For 11 aluminium vacancies, we calculated the maximum shift of a host atom and outward shift of the neighbours with PBE, running GPAW 26.7.0. Here is what came out.

```
crystal,crystal structure,defect,max. shift of a host atom (Å),mean outward shift of neighbours (Å)
Al2CdTe4,I-4,"Al vacancy (site 1 of 2), cell of 34 atoms",0.919,-0.50
AlGa2Bi3,P3m1,"Al vacancy, cell of 23 atoms",0.428,-0.35
Al2Ga2SbAs3,R3m,"Al vacancy (next to 1 As and 3 Sb), cell of 31 atoms",0.350,-0.31
AlGaIn2As4,Pmm2,"Al vacancy, cell of 31 atoms",0.230,-0.21
AlAs,zinc blende,"Al vacancy, cell of 31 atoms",0.101,-0.10
BaAl4,Immm,"Al vacancy (4-fold site), −3% biaxial strain in the (100) plane, cell of 24 atoms",0.195,-0.09
ZnAl,R-3m,"Al vacancy, cell of 49 atoms",0.088,-0.06
NbAl6Mo,P4/mmm,"Al vacancy (next to 8 Al and 4 Nb), cell of 31 atoms",0.086,-0.05
Al3Cu,P4/mmm,"Al vacancy (next to 8 Al and 4 Cu), cell of 31 atoms",0.107,-0.04
AlWBi,I4mm,"Al vacancy, cell of 26 atoms",0.392,-0.01
TiAl,P4/mmm,"Al vacancy, cell of 31 atoms",0.005,0.00
```

Where the maximum shift of a host atom is larger, the outward shift of the neighbours is usually smaller. The trend does not hold for the Al vacancy in AlWBi compared with the Al vacancy in AlAs. With 0.392 Å against 0.101 Å, the Al vacancy in AlWBi has the larger maximum shift of a host atom, but its outward shift of the neighbours of -0.01 Å is larger than that of the Al vacancy in AlAs, which is -0.10 Å. At the top end of the maximum shift of a host atom column is the Al vacancy in Al2CdTe4 (0.919 Å), and at the bottom end is the Al vacancy in TiAl (0.005 Å).